**Data set of point defects in crystals that contain chromium with density of states near the Fermi level and maximum atomic spin moment**

Listed below are the density of states near the Fermi level and maximum atomic spin moment of 6 point defects in crystals that contain chromium, as calculated with AM05 in SIESTA. These calculations start from structures that had already been relaxed with PBEsol.

```
crystal,crystal structure,defect,DOS within 0.4 eV of the Fermi level (states/eV per atom),max. spin moment of an atom (μB)
Cr3Pt,Pm-3n,"Pt vacancy, cell of 31 atoms",1.261,0.0
Mg6ZnCrO8,P4/mmm,"O vacancy (next to 2 Cr and 4 Mg), cell of 31 atoms",0.065,3.5
TaCr3Ag2S8,R-3m,"Ag-on-S antisite (next to 1 Ag and 3 Cr), cell of 28 atoms",0.287,2.8
Cr3Se4,P-1,"Se-on-Cr antisite (site 2 of 2), cell of 28 atoms",0.487,3.0
CrAl2FeCo4,R-3m,25% Cd,0.824,2.7
CrSb2,I4/mcm,"Li interstitial, cell of 25 atoms",0.635,2.7
```

Crystals with a higher density of states near the Fermi level mostly have a smaller maximum atomic spin moment, though not every pair follows this. Against this tendency, the Se-on-Cr antisite in Cr3Se4 has a higher density of states near the Fermi level than the Ag-on-S antisite in TaCr3Ag2S8 (0.487 states/eV per atom against 0.287 states/eV per atom) but a larger maximum atomic spin moment (3.0 μB against 2.8 μB). Of all entries, the Pt vacancy in Cr3Pt has the highest density of states near the Fermi level (1.261 states/eV per atom) and the O vacancy in Mg6ZnCrO8 the lowest (0.065 states/eV per atom).